For 11 crystals that contain indium, the mean nearest-neighbour distances were calculated with r2SCAN in VASP 6.6.1 and collected in the table below. No calculation was needed for the mean atomic mass, which followed from the formula.

```
crystal            mean atomic mass (u)  mean nearest-neighbour distance (Å)
Al2In3AsN4 (R3m)                  52.94                                 2.05
AlGaIn4N6 (Cm)                    53.34                                 2.00
AlGa3In2P6 (P3m1)                 54.30                                 2.39
Ga2InP3 (Imm2)                    57.86                                 2.39
Al2In2Sb2AsP (Pm)                 79.13                                 2.56
In4TeS3 (Pm)                      85.38                                 2.58
Ga2In2SbAs3 (Cm)                  89.45                                 2.55
InAs (Pa-3)                       94.87                                 2.62
RbIn6Ag4 (P-6m2)                 109.62                                 2.97
InTlSb4 (P6/mmm)                 134.37                                 3.11
InAu (P4/nmm)                    155.89                                 2.78
```

In most pairs of crystals, the one with the higher mean atomic mass also had the larger mean nearest-neighbour distance. Not every pair followed it. AlGaIn4N6 had a higher mean atomic mass than Al2In3AsN4 (53.34 u against 52.94 u), but a mean nearest-neighbour distance of 2.00 Å, which was smaller than the 2.05 Å of Al2In3AsN4. InTlSb4 came out with the largest mean nearest-neighbour distance (3.11 Å), while AlGaIn4N6 had the smallest (2.00 Å).